The table lists the defect formation energy and gap between filled and empty levels of 15 point defects in crystals that contain zinc, calculated with PBEsol in VASP 6.6.1.

```
crystal     crystal structure                                                                    defect  defect formation energy (eV)  gap between filled and empty levels (eV)
ScZnAlO4                  R3m                                              Al vacancy, cell of 27 atoms                          11.4                                     0.000
TiZn2O4                P4_322                                Zn vacancy (6-fold site), cell of 27 atoms                           5.2                                     0.000
Mg3Zn2O5                 C2/m                       O vacancy (next to 2 Mg and 4 Zn), cell of 29 atoms                           4.9                                     1.982
ZnF2                 P4_2/mnm                                          F interstitial, cell of 25 atoms                           4.7                                     0.422
MgZn2CdO4                 R3m                       O vacancy (next to 1 Cd and 3 Mg), cell of 31 atoms                           4.6                                     1.044
MgZn5Se3S3               P3m1                                Se vacancy (site 3 of 3), cell of 35 atoms                           3.5                                     1.624
MgZnAl4O8               F-43m                                         Li interstitial, cell of 29 atoms                           3.2                                     0.000
Zn2Cd3TeS4              I-4m2                                       Te-on-Zn antisite, cell of 30 atoms                           3.0                                     0.739
Zn2GeSnO6                  R3                         Sn-on-Zn antisite (site 2 of 2), cell of 40 atoms                           2.2                                     0.414
ZnHgTeSe                 P3m1                                              Se vacancy, cell of 35 atoms                           1.9                                     0.355
RbZn4As3               P4/mmm                                As vacancy (8-fold site), cell of 31 atoms                           1.4                                     0.000
ZnCd3S4                  P3m1                                       Cd-on-Zn antisite, cell of 32 atoms                           0.2                                     1.171
Zn2SeS                   P3m1  F interstitial, +3% biaxial strain in the (0001) plane, cell of 37 atoms                          -1.2                                     0.000
MgZn4CdO6                P3m1                         Mg-on-Zn antisite (site 4 of 4), cell of 36 atoms                          -2.5                                     0.338
MgZnCdO3                 P3m1                         Mg-on-Zn antisite (site 2 of 2), cell of 36 atoms                          -2.5                                     0.404
```

For the 6 crystals that contain magnesium, the mean gap between filled and empty levels is 0.899 eV. For the remaining crystals it is 0.345 eV. The data give no indication of a systematic dependence of the defect formation energy on the gap between filled and empty levels.

All defects are neutral, and their energies refer to atoms exchanged with the pure elements.